Calculated with MS2 in VASP: maximum atomic spin moment and maximum gap near the Fermi level for 8 point defects in crystals that contain silicon. Relaxation of the structures was done earlier, with PBE.

```
crystal	crystal structure	defect	max. spin moment of an atom (μB)	max. gap near the Fermi level (eV)
Si3N4	I-43d	C-doped, cell of 28 atoms	0.358	2.258
HfSiO4	F-43m	B-doped, cell of 24 atoms	0.184	4.690
Ge2SiN4	I-42d	Al-doped, cell of 28 atoms	0.073	2.519
MgSiO3	Imm2	16.7% Al	0.105	4.624
NaAlSi2O6	C2/c	Al vacancy, cell of 39 atoms	0.543	5.024
SiO2	C2	Ag-doped, cell of 24 atoms	0.384	3.902
Si5GeN8	I-4	Si vacancy (site 2 of 2), cell of 27 atoms	0.488	2.170
Si2GeN4	Pm	Ge vacancy (site 2 of 2), cell of 27 atoms	0.712	2.465
```

No clear relation between maximum atomic spin moment and maximum gap near the Fermi level shows in this table. Of all entries, the Ge vacancy in Si2GeN4 has the largest maximum atomic spin moment, 0.712 μB, and Al-doped Ge2SiN4 the smallest maximum atomic spin moment, 0.073 μB.